## The calculated band gap, volume per atom and effective hole mass of a set of crystals of space group I-42d

Using HSE06 in the unnamed code, we calculated the band gap, volume per atom and effective hole mass of 11 crystals of space group I-42d, and the results are collected in the table below. The figure for mean atomic mass is no product of the calculations: the formula fixes it.

<table>
<tr><th>crystal</th><th>mean atomic mass (u)</th><th>band gap (eV)</th><th>volume per atom (Å³)</th><th>hole mass (mₑ)</th></tr>
<tr><td>CdSiP2</td><td>51</td><td>2.015</td><td>21.2</td><td>0.30</td></tr>
<tr><td>SiS2</td><td>31</td><td>4.279</td><td>22.6</td><td>1.14</td></tr>
<tr><td>MgHgTe2</td><td>120</td><td>1.576</td><td>34.5</td><td>0.27</td></tr>
<tr><td>GeS2</td><td>46</td><td>3.785</td><td>24.7</td><td>0.67</td></tr>
<tr><td>GaCuTe2</td><td>97</td><td>1.324</td><td>27.7</td><td>0.22</td></tr>
<tr><td>CaSiAs2</td><td>55</td><td>1.560</td><td>24.2</td><td>0.29</td></tr>
<tr><td>LiGaSe2</td><td>59</td><td>3.161</td><td>23.4</td><td>0.47</td></tr>
<tr><td>MgSiSb2</td><td>74</td><td>1.485</td><td>30.1</td><td>0.20</td></tr>
<tr><td>LiInS2</td><td>46</td><td>3.296</td><td>22.8</td><td>0.72</td></tr>
<tr><td>ScAgSe2</td><td>78</td><td>2.624</td><td>28.0</td><td>1.48</td></tr>
<tr><td>NaInS2</td><td>50</td><td>3.092</td><td>26.8</td><td>0.73</td></tr>
</table>

No crystal in the table has a volume per atom above that of MgHgTe2, which comes to 34.5 Å³, and none falls below that of CdSiP2, at 21.2 Å³. On the whole, crystals with a higher mean atomic mass also have a larger volume per atom, though the rule is not strict. The trend is not without exceptions. The mean atomic mass of LiGaSe2 is higher than that of NaInS2, 59 u compared with 50 u, but the volume per atom of LiGaSe2 is smaller: 23.4 Å³ against 26.8 Å³. CdSiP2 and GeS2 break the pattern too: CdSiP2 has the higher mean atomic mass (51 u against 46 u), yet its volume per atom, at 21.2 Å³, is smaller than that of GeS2 (24.7 Å³). Although CdSiP2 and NaInS2 barely differ in mean atomic mass (51 u and 50 u), their volume per atom is clearly different (21.2 Å³ and 26.8 Å³).